Electron affinity and band gap of films with (100) faces

The table below gives the electron affinity and band gap for 9 films with (100) faces, all of them calculated with PBE0@PBE in GPAW 26.7.0. All calculations start from structures that I relaxed previously with PBEsol.

```
crystal,crystal structure,film,electron affinity (eV),band gap (eV)
GaPO4(100),I-4,9.9 Å,4.323,5.946
BaSeO3(100),P2_1/m,8.9 Å,0.480,5.890
LaSbO4(100),Pbcn,8.1 Å,3.426,4.945
HfMoO5(100),Pmn2_1,3.8 Å,3.427,4.914
GaAlN2(100),P-4m2,14.1 Å,2.876,4.141
Y2Si3N4O3(100),P-42_1m,7.6 Å,2.233,3.378
SiGe(100),I-4m2,"7.8 Å, H-capped",2.815,2.462
In2TeS(100),Pmn2_1,8.4 Å,3.966,2.084
Ga3In2As5(100),C2,18.5 Å,3.396,2.012
```

The band gap ranges from 2.012 eV for Ga3In2As5(100) to 5.946 eV for GaPO4(100). In this table I find no clear relation between the band gap and the electron affinity. A similar band gap does not imply a similar electron affinity here. The band gap of GaPO4(100) is 5.946 eV and that of BaSeO3(100) is 5.890 eV, but their electron affinities are 4.323 eV and 0.480 eV. The mean band gap is 5.015 eV among the 5 crystals that contain oxygen and 2.675 eV among those that do not.